Gap between filled and empty levels and maximum shift of a host atom of point defects in crystals that contain oxygen

Using VASP with PBE, we computed the gap between filled and empty levels and maximum shift of a host atom of 7 point defects in crystals that contain oxygen, and the table reports the results.

```
crystal      crystal structure                                             defect  gap between filled and empty levels (eV)  max. shift of a host atom (Å)
Sr2Li2Mg2O5              P-3m1                       Sr vacancy, cell of 32 atoms                                       0.0                          0.190
Bi2SeO2                 I4/mmm                   O interstitial, cell of 26 atoms                                       0.4                          0.637
ZnCdO2                      Cm          O vacancy (site 4 of 6), cell of 35 atoms                                       0.9                          0.397
ZrHf2MoO8                 Amm2          O vacancy (site 3 of 6), cell of 23 atoms                                       0.9                          0.206
SiGeSn2O8                 Cmmm         O vacancy (next to 1 Si), cell of 23 atoms                                       1.3                          0.225
Si3GeO8                   Immm  Ge-on-Si antisite (site 2 of 2), cell of 36 atoms                                       3.4                          0.090
Al3GaO6                    R-3                        O vacancy, cell of 39 atoms                                       3.7                          0.907
```

Among these crystals, the O vacancy in Al3GaO6 has the largest maximum shift of a host atom, 0.907 Å, and the Ge-on-Si antisite in Si3GeO8 the smallest, 0.090 Å. For these crystals, knowing the gap between filled and empty levels says little about the maximum shift of a host atom.